Calculated change in volume per atom and density of states near the Fermi level for aluminium-doped crystals

The table below gives the change in volume per atom and density of states near the Fermi level of 16 aluminium-doped crystals, calculated with PBE in VASP.

| crystal | crystal structure | defect | change in volume (%) | DOS within 0.4 eV of the Fermi level (states/eV per atom) |
|---|---|---|---|---|
| GaInSbAs | P3m1 | Al-doped, cell of 32 atoms | -1.31 | 0.07 |
| CdPd5Se | P4/mmm | Al-doped, cell of 28 atoms | -1.17 | 0.37 |
| LaIn5Ir | P4/mmm | Al-doped, cell of 28 atoms | -0.89 | 0.39 |
| CaBe2Ge2 | P4/nmm | Al-doped, cell of 30 atoms | -0.41 | 0.14 |
| Pt2Ge | P-62m | Al-doped, cell of 27 atoms | -0.19 | 0.27 |
| PdIrGe | P-62m | Al-doped, cell of 27 atoms | -0.17 | 0.69 |
| VZn3 | Cu3Au type | Al-doped, cell of 32 atoms | 0.04 | 0.51 |
| Mo3Si | Pm-3n | Al-doped, cell of 32 atoms | 0.46 | 0.50 |
| Sc4Ir7Si6 | Im-3m | Al-doped, cell of 34 atoms | 0.47 | 0.45 |
| Si2GeC | R3m | Al-doped, cell of 32 atoms | 0.63 | 0.16 |
| W3MoSi8 | Pmmm | Al-doped, cell of 24 atoms | 0.64 | 0.18 |
| Co | fcc | Al-doped, cell of 27 atoms | 0.69 | 1.13 |
| CoNiSi4 | R-3m | Al-doped, cell of 24 atoms | 0.91 | 0.24 |
| Fe2SiO4 | spinel | Al-doped, cell of 28 atoms | 0.96 | 0.36 |
| WSiC2 | P3m1 | Al-doped, cell of 32 atoms | 1.00 | 0.36 |
| MgPtO2 | R-3m | Al-doped, cell of 28 atoms | 1.74 | 0.66 |

The highest density of states near the Fermi level in the table belongs to Al-doped Co, at 1.13 states/eV per atom, and the lowest to Al-doped GaInSbAs, at 0.07 states/eV per atom. For this set of crystals, change in volume per atom and density of states near the Fermi level appear to be unrelated.